This report covers 7 crystals that contain gallium. Their minimum direct gaps were obtained from PBE+D3(BJ) calculations carried out with GPAW 26.7.0. The crystal structures were relaxed beforehand with PBEsol, a different method from the one used for these values. Unlike the other columns, the mean atomic mass needs no calculation. It follows from the formula.

```
crystal            mean atomic mass (u)  minimum direct gap (eV)
Al3GaO6 (R3)                         25                     4.86
AlGaO3 (R3c)                         29                     4.07
ZnGa2O4 (spinel)                     38                     2.72
AlGa4InAs2P4 (Cm)                    58                     1.30
Ga3As2P (P3m1)                       65                     0.88
GaInO3 (I4/mcm)                      47                     0.52
GaInCu2S4 (I-4)                      55                     0.46
```

The largest minimum direct gap belongs to Al3GaO6 (4.86 eV), the smallest minimum direct gap to GaInCu2S4 (0.46 eV). Most crystals with a larger minimum direct gap show a lower mean atomic mass, but this holds as a tendency rather than a rule. The tendency does not hold for AlGa4InAs2P4 and GaInO3. The minimum direct gap of AlGa4InAs2P4 is larger, 1.30 eV compared with 0.52 eV, but its mean atomic mass, 58 u, is higher than that of GaInO3, 47 u. For the 3 crystals that contain indium, the minimum direct gap averages 0.76 eV, compared with 3.13 eV for all the others.